Computed effective hole mass and Poisson's ratio of crystals of space group P-43m

Calculations with PBE in CP2K 2026.2 provided the effective hole mass and Poisson's ratio of the 10 crystals of space group P-43m collected in the following table. The mean atomic mass follows from the formula of each compound and is included for reference, not as a calculated result.

| crystal | hole mass (mₑ) | mean atomic mass (u) | Poisson's ratio |
|---|---|---|---|
| Li3NbTe4 | 1.1 | 78.0 | 0.26 |
| NbAg3S4 | 0.8 | 68.1 | 0.28 |
| SrLi3AlTe4 | 0.7 | 71.8 | 0.37 |
| SrLi3ScTe4 | 0.7 | 73.8 | 0.40 |
| Al4P3N | 0.4 | 26.9 | 0.25 |
| SnC7 | 0.4 | 25.3 | 0.18 |
| Al4AsP3 | 0.3 | 34.5 | 0.25 |
| GaB3P4 | 0.2 | 28.3 | 0.19 |
| AlIn3P4 | 0.2 | 61.9 | 0.27 |
| Al4SbAs3 | 0.2 | 56.8 | 0.25 |

As a rule, though with some deviations, the crystals whose mean atomic mass is higher are also those whose Poisson's ratio is higher. One deviation concerns Li3NbTe4 and NbAg3S4. The mean atomic mass is higher for Li3NbTe4, at 78.0 u against 68.1 u, but the Poisson's ratio of Li3NbTe4, 0.26, is lower than that of NbAg3S4, 0.28. Of all the entries, SrLi3ScTe4 shows the highest Poisson's ratio (0.40), while SnC7 shows the lowest Poisson's ratio (0.18).